### Band gap and effective electron mass for a set of crystals of three elements

The table lists band gap and effective electron mass for 10 crystals of three elements. All values were calculated with SCAN in VASP. Relaxation of the structures was done earlier, with r2SCAN+rVV10, a different method.

```
crystal           band gap (eV)  electron mass (mₑ)
Sr3PbO4 (I4mm)             2.52                0.68
SrPb3O4 (I4mm)             2.09                0.43
GaBN2 (P-6m2)              1.59                0.60
PtSnS4 (P2/m)              1.32                0.54
WMoSe4 (P-6m2)             1.07                0.55
WMoS4 (P-6m2)              1.02                0.64
WMoTe4 (P-6m2)             0.89                0.48
Ge4TeSe3 (Pm)              0.70                0.29
AlSnTe3 (P-31m)            0.68                0.10
Ge2TeSe (Pmn2_1)           0.46                0.32
```

Where the effective electron mass is larger, the band gap is usually larger as well. The trend is not followed by WMoS4 and SrPb3O4. The effective electron mass of WMoS4 is larger (0.64 mₑ, against 0.43 mₑ for SrPb3O4), while the band gap of WMoS4, at 1.02 eV, is smaller than the 2.09 eV of SrPb3O4.